We calculated the volume per atom and density of 12 crystals of two elements with SCAN, using GPAW 26.7.0. The results are collected in the table. Unlike the other columns, the mean atomic mass followed directly from the formula.

```json
[
  {"crystal": "TaRu", "structure": "CsCl type", "volume per atom (Å³)": 15.5, "mean atomic mass (u)": 141.01, "density (g/cm³)": 15.1},
  {"crystal": "NbW", "structure": "rock salt", "volume per atom (Å³)": 18.7, "mean atomic mass (u)": 138.37, "density (g/cm³)": 12.3},
  {"crystal": "CdSe", "structure": "wurtzite", "volume per atom (Å³)": 28.6, "mean atomic mass (u)": 95.69, "density (g/cm³)": 5.6},
  {"crystal": "SnSe2", "structure": "CdI2 type", "volume per atom (Å³)": 27.4, "mean atomic mass (u)": 92.22, "density (g/cm³)": 5.6},
  {"crystal": "WCl6", "structure": "R-3", "volume per atom (Å³)": 25.9, "mean atomic mass (u)": 56.65, "density (g/cm³)": 3.6},
  {"crystal": "ZnS", "structure": "wurtzite", "volume per atom (Å³)": 19.4, "mean atomic mass (u)": 48.72, "density (g/cm³)": 4.2},
  {"crystal": "GaN", "structure": "wurtzite", "volume per atom (Å³)": 11.7, "mean atomic mass (u)": 41.87, "density (g/cm³)": 6.0},
  {"crystal": "ZnO", "structure": "wurtzite", "volume per atom (Å³)": 11.7, "mean atomic mass (u)": 40.69, "density (g/cm³)": 5.8},
  {"crystal": "CuO", "structure": "NiAs type", "volume per atom (Å³)": 9.3, "mean atomic mass (u)": 39.77, "density (g/cm³)": 7.1},
  {"crystal": "AlO", "structure": "CsCl type", "volume per atom (Å³)": 10.3, "mean atomic mass (u)": 21.49, "density (g/cm³)": 3.5},
  {"crystal": "SiC", "structure": "P6_3mc", "volume per atom (Å³)": 10.4, "mean atomic mass (u)": 20.05, "density (g/cm³)": 3.2},
  {"crystal": "BN", "structure": "wurtzite", "volume per atom (Å³)": 5.8, "mean atomic mass (u)": 12.41, "density (g/cm³)": 3.5}
]
```

As a tendency, a higher mean atomic mass went with a higher density in this table. WCl6 and CuO went against the tendency. The mean atomic mass was higher for WCl6 (56.65 u) than for CuO (39.77 u), while the density of WCl6 (3.6 g/cm³) was lower than that of CuO (7.1 g/cm³). More room per atom (25.9 Å³ for WCl6, 9.3 Å³ for CuO) explained why WCl6 was less dense than CuO even with heavier atoms. We saw the same kind of deviation for CdSe and GaN. Here CdSe showed the higher mean atomic mass (95.69 u, compared with 41.87 u for GaN), but the density computed for CdSe, 5.6 g/cm³, was lower than the 6.0 g/cm³ computed for GaN. CdSe was less dense than GaN even though its atoms were heavier. They took up more room, 28.6 Å³ per atom against 11.7 Å³, and that accounted for the difference.